## Table of shear modulus, bulk modulus, lattice parameter a and Poisson's ratio for crystals of space group R3

Below are the shear modulus, bulk modulus, lattice parameter a and Poisson's ratio of 6 crystals of space group R3. Each value was computed with HSE06 in the unnamed plane-wave code.

| crystal | shear modulus (GPa) | bulk modulus (GPa) | a (Å) | Poisson's ratio |
|---|---|---|---|---|
| GdGa3O6 | 73.64 | 183.6 | 5.21 | 0.3231 |
| Gd3GaO6 | 58.48 | 145.3 | 5.67 | 0.3226 |
| ZnCdSn2O6 | 82.89 | 188.3 | 5.39 | 0.3081 |
| Nb3V3CoRh | 100.56 | 226.0 | 6.89 | 0.3062 |
| Zn2SiSnO6 | 112.16 | 231.9 | 5.05 | 0.2917 |
| Al3Co4Si | 113.06 | 196.4 | 6.38 | 0.2585 |

Of the crystals listed, GdGa3O6 has the highest Poisson's ratio, 0.3231, and Al3Co4Si has the lowest, 0.2585. Crystals with a higher shear modulus tend to have a lower Poisson's ratio. The tendency does not hold for GdGa3O6 and Gd3GaO6. The shear modulus of GdGa3O6, 73.64 GPa, is higher than that of Gd3GaO6, 58.48 GPa, but its Poisson's ratio, 0.3231, is higher than the 0.3226 of Gd3GaO6. Whether every crystal listed here can actually be made is not settled by such calculations, and some are known only on paper.